Computed transverse speed of sound and Poisson's ratio for a set of crystals of space group P3m1 that contain selenium

The table holds transverse speed of sound and Poisson's ratio for 12 crystals of space group P3m1 that contain selenium. The values come from Stillinger-Weber calculations run in LAMMPS.

```
crystal     transverse speed of sound (km/s)  Poisson's ratio
Zn2Cd4SeS5                              2.78            0.278
Zn2SeS                                  2.71            0.320
Zn6TeSe3S2                              2.61            0.322
Zn6TeSe4S                               2.54            0.317
Zn3Cd3Se5S                              2.45            0.280
ZnCd2Se3                                2.31            0.279
Cd6TeSe4S                               2.28            0.262
Zn5Hg3SeS7                              2.20            0.349
Cd2Hg2SeS3                              2.15            0.288
Cd2HgSe3                                2.01            0.284
HgCdSe2                                 1.88            0.297
Hg6TeSe4S                               1.47            0.345
```

The highest transverse speed of sound in the table belongs to Zn2Cd4SeS5 (2.78 km/s), the lowest to Hg6TeSe4S (1.47 km/s). In this table, transverse speed of sound and Poisson's ratio show no clear relation.